Here are 11 crystals with the rock-salt structure with their net spin moment per atom, elastic constant C44, transverse speed of sound and longitudinal speed of sound, calculated with PBEsol using VASP 6.6.1.

| crystal | net moment per atom (μB) | C44 (GPa) | transverse speed of sound (km/s) | longitudinal speed of sound (km/s) |
|---|---|---|---|---|
| CoH | 0.6 | 129.0 | 3.94 | 7.1 |
| EuO | 3.4 | 59.1 | 2.81 | 4.8 |
| GdP | 3.5 | 41.4 | 2.90 | 4.9 |
| MnS | 2.1 | 35.0 | 3.13 | 5.1 |
| FeO | 2.0 | 33.8 | 2.77 | 6.6 |
| SmS | 2.9 | 30.7 | 2.68 | 4.5 |
| EuS | 3.5 | 30.5 | 2.63 | 4.3 |
| EuSe | 3.5 | 23.6 | 2.25 | 3.7 |
| NdS | 1.8 | 22.1 | 2.56 | 4.5 |
| GdBi | 3.5 | 18.3 | 1.79 | 3.2 |
| EuTe | 3.5 | 15.9 | 1.93 | 3.2 |

Taking the 4 crystals that contain europium, the mean net spin moment per atom is 3.5 μB, against 2.3 μB for the rest. Where the longitudinal speed of sound is higher, the net spin moment per atom tends to be smaller. Against this, GdP has a higher longitudinal speed of sound than SmS (4.9 km/s against 4.5 km/s), while its net spin moment per atom is larger: 3.5 μB against 2.9 μB.